Below are 10 point defects in crystals that contain sodium. The change in volume per atom and distance to the site's neighbours in the table come from PET-OMAD-S calculations run in UPET.

| crystal | crystal structure | defect | change in volume (%) | mean distance to neighbours (Å) |
|---|---|---|---|---|
| NaGaH4 | Cmcm | Mg-doped, cell of 36 atoms | -5.054 | 2.1837 |
| NaHO | Pbcm | Li-doped, cell of 24 atoms | -0.449 | 2.4259 |
| NaLiCu2Se2 | P4mm | 25% Br | 17.046 | 3.2963 |
| NaPb3 | Cu3Au type | 16.7% In | -2.001 | 3.4094 |
| NaLiPd6 | C2/m | 16.7% Pt, +2% biaxial strain in the (001) plane | 0.210 | 2.7409 |
| NaBeAs | P6_3/mmc | 12.5% Cd | -1.391 | 3.0736 |
| NaInO2 | R-3m | 14.3% Pb | 3.984 | 2.5072 |
| NaSn5 | P-42_1m | 10% Cd | -2.539 | 2.8916 |
| Na2HgSn | F-43m | Ag-doped, cell of 32 atoms | -1.228 | 3.0523 |
| NaLuS2 | R-3m | K-doped, cell of 28 atoms | 2.089 | 2.9655 |

The extremes of the distance to the site's neighbours are NaPb3 with 16.7% In at 3.4094 Å and Mg-doped NaGaH4 at 2.1837 Å. Sorting by change in volume per atom does not put the distance to the site's neighbours in any recognizable order.